Using MACE at the MACE-MPA-0 level, I obtained the bulk modulus and minimum optical phonon frequency of 10 crystals that contain sodium, as listed below.

| crystal | structure | bulk modulus (GPa) | min. optical phonon at Γ (cm⁻¹) |
|---|---|---|---|
| Na6SiSe | P-6m2 | 17 | 57.2 |
| Na7AgB4O10 | P1 | 50 | 61.6 |
| NaNdBiI | P4/mmm | 35 | 47.1 |
| Na6CdSn2 | C2/m | 17 | 37.6 |
| KNaTaNbO6 | R3 | 65 | 118.8 |
| KNa2AgO2 | I4mm | 34 | 85.9 |
| NaLiNi2O4 | P2/m | 108 | 165.6 |
| NaScTa2O6 | Fm-3m | 207 | -269.7 |
| NaSbTeSe | R3m | 30 | 68.1 |
| NaLaZr2O6 | Cmmm | 149 | -122.7 |

I looked for a connection between the bulk modulus and the minimum optical phonon frequency but see none that is clear. The minimum optical phonon frequency is highest for NaLiNi2O4, with 165.6 cm⁻¹, and lowest for NaScTa2O6, with -269.7 cm⁻¹.

I read the negative value among the phonon frequencies as an imaginary frequency. Its presence means the structure is unstable in this form. I cannot tell from these calculations whether every crystal here can actually be made. Some of them are known only on paper.